## Density, lattice parameter b and formation energy of crystals of space group Immm that contain sulfur

The table lists the density, lattice parameter b and formation energy of 16 crystals of space group Immm that contain sulfur. All values were calculated with PET-OMAD-S in UPET.

<table>
<tr><th>crystal</th><th>density (g/cm³)</th><th>b (Å)</th><th>formation energy (eV/atom)</th></tr>
<tr><td>Au8S</td><td>16.283</td><td>7.254</td><td>0.2490</td></tr>
<tr><td>SnPb4S5</td><td>7.270</td><td>5.870</td><td>-0.5325</td></tr>
<tr><td>Pb3SeS2</td><td>7.949</td><td>5.978</td><td>-0.5386</td></tr>
<tr><td>Pb5SeS4</td><td>7.859</td><td>5.949</td><td>-0.5425</td></tr>
<tr><td>MgSn2S3</td><td>4.549</td><td>5.634</td><td>-0.7627</td></tr>
<tr><td>MgPb2S3</td><td>6.427</td><td>5.760</td><td>-0.8142</td></tr>
<tr><td>MgCd2S3</td><td>5.029</td><td>5.332</td><td>-0.8468</td></tr>
<tr><td>NbPS</td><td>5.458</td><td>4.684</td><td>-0.9456</td></tr>
<tr><td>K2PtS2</td><td>4.751</td><td>6.991</td><td>-0.9724</td></tr>
<tr><td>Mg5Se4S</td><td>3.970</td><td>5.398</td><td>-1.3048</td></tr>
<tr><td>Sc2TeS2</td><td>3.876</td><td>5.063</td><td>-1.7088</td></tr>
<tr><td>La3SeS2</td><td>6.077</td><td>5.895</td><td>-1.9994</td></tr>
<tr><td>Ba5Se4S</td><td>4.963</td><td>6.522</td><td>-2.0426</td></tr>
<tr><td>Ba3Se2S</td><td>4.877</td><td>6.495</td><td>-2.0530</td></tr>
<tr><td>La2YS3</td><td>5.559</td><td>5.711</td><td>-2.0785</td></tr>
<tr><td>Ca5Se4S</td><td>3.695</td><td>5.824</td><td>-2.0808</td></tr>
</table>

A trend links the two properties. When the formation energy is higher, the density is usually higher as well. MgSn2S3 and La3SeS2 go against this trend. The formation energy of MgSn2S3 is higher (-0.7627 eV/atom against -1.9994 eV/atom). Yet its density is lower: 4.549 g/cm³ against 6.077 g/cm³. Another exception involves K2PtS2 and La2YS3. K2PtS2 has the higher formation energy, with -0.9724 eV/atom compared with -2.0785 eV/atom for La2YS3. Even so, its density of 4.751 g/cm³ is lower than the 5.559 g/cm³ of La2YS3. Au8S has the highest density, 16.283 g/cm³. Ca5Se4S has the lowest density, 3.695 g/cm³.